Below are the surface energy and density of states near the Fermi level of 12 films with (100) faces that contain platinum. These were computed, not measured. We used r2SCAN as run in the unnamed code.

```
crystal        crystal structure    film  surface energy (J/m²)  DOS within 0.2 eV of the Fermi level (states/eV per atom)
PtSi(100)                   Pnma   5.6 Å                   1.60                                                      0.525
Pt3W(100)                 I4/mmm   7.8 Å                   2.42                                                      0.541
MgPd2Pt5(100)             I4/mmm   7.8 Å                   1.98                                                      1.075
HfPtGe2(100)              Pmn2_1   7.6 Å                   1.48                                                      0.576
Al2NiPt(100)              I4/mmm   6.2 Å                   1.49                                                      0.395
Al2Pt(100)                I4/mcm  12.2 Å                   1.49                                                      0.374
AlCu3Pt4(100)             I4/mmm   3.9 Å                   1.99                                                      0.430
PdPtGe2(100)              Pmn2_1   3.7 Å                   0.89                                                      0.366
NiPtSiGe(100)               P2_1  10.8 Å                   1.74                                                      0.370
Al6CuPt2(100)             I4/mmm   8.3 Å                   1.49                                                      0.421
ThPt2Si2(100)             P4/nmm   4.3 Å                   1.53                                                      0.705
NiPtGe(100)                 Pmmn   5.6 Å                   1.30                                                      0.556
```

Of all the crystals, MgPd2Pt5(100) reached the highest density of states near the Fermi level: 1.075 states/eV per atom. PdPtGe2(100) had the lowest density of states near the Fermi level: 0.366 states/eV per atom. Density of states near the Fermi level and surface energy showed no clear relation in this table. The 4 crystals that contain aluminium had a mean density of states near the Fermi level of 0.405 states/eV per atom. The others averaged 0.589 states/eV per atom. A similar density of states near the Fermi level did not mean a similar surface energy. PdPtGe2(100) and NiPtSiGe(100) had density of states near the Fermi level values of 0.366 states/eV per atom and 0.370 states/eV per atom, but surface energy values of 0.89 J/m² and 1.74 J/m².